I calculated the density of states near the Fermi level, shear modulus and band gap of 6 crystals of three elements with r2SCAN in VASP 6.6.1, and the results are in the table below. The mean atomic mass is given by the formula alone, so it is not a calculated result.

| crystal | mean atomic mass (u) | DOS within 0.2 eV of the Fermi level (states/eV per atom) | shear modulus (GPa) | band gap (eV) |
|---|---|---|---|---|
| HfAg3C (Pm-3m) | 102.82 | 0.858 | 9 | 0.0 |
| Rh3Pb2Te2 (R-3m) | 139.76 | 0.413 | 40 | 0.0 |
| BaAlGe (P-6m2) | 78.98 | 0.479 | 38 | 0.0 |
| ScInO3 (cubic perovskite) | 41.55 | 0.408 | 46 | 0.0 |
| Zr3HfN4 (Pm-3m) | 63.52 | 0.319 | 163 | 0.0 |
| TiCr3N4 (Pm-3m) | 32.49 | 0.186 | 194 | 0.0 |

Sorted by shear modulus, the crystals stand in exactly the reverse order to the one by density of states near the Fermi level, without exception.